## Computed band gap and ionisation energy for a set of sheets that contain bromine

We report the band gap and ionisation energy of 7 sheets that contain bromine, calculated at the LDA level with VASP. The geometries used here were obtained from earlier relaxations with PBE+D3(BJ).

```json
[
  {"crystal": "TiBrN", "form": "single layer", "band gap (eV)": 0.511, "ionisation energy (eV)": 6.46},
  {"crystal": "NbSe2Br2", "form": "single layer", "band gap (eV)": 1.000, "ionisation energy (eV)": 5.44},
  {"crystal": "ZnGeBr6", "form": "single layer", "band gap (eV)": 1.349, "ionisation energy (eV)": 7.11},
  {"crystal": "MgGeBr6", "form": "single layer", "band gap (eV)": 1.456, "ionisation energy (eV)": 7.27},
  {"crystal": "AuBr", "form": "2 layers", "band gap (eV)": 1.571, "ionisation energy (eV)": 5.53},
  {"crystal": "InBrO", "form": "2 layers", "band gap (eV)": 2.042, "ionisation energy (eV)": 7.33},
  {"crystal": "CaCdBr4", "form": "2 layers", "band gap (eV)": 3.011, "ionisation energy (eV)": 7.53}
]
```

On the whole, the data show a positive tendency, with a larger band gap mostly found alongside a higher ionisation energy. One exception is ZnGeBr6 relative to AuBr. The ionisation energy is 7.11 eV for ZnGeBr6 and 5.53 eV for AuBr, but the band gap of ZnGeBr6, 1.349 eV, is smaller than the 1.571 eV of AuBr.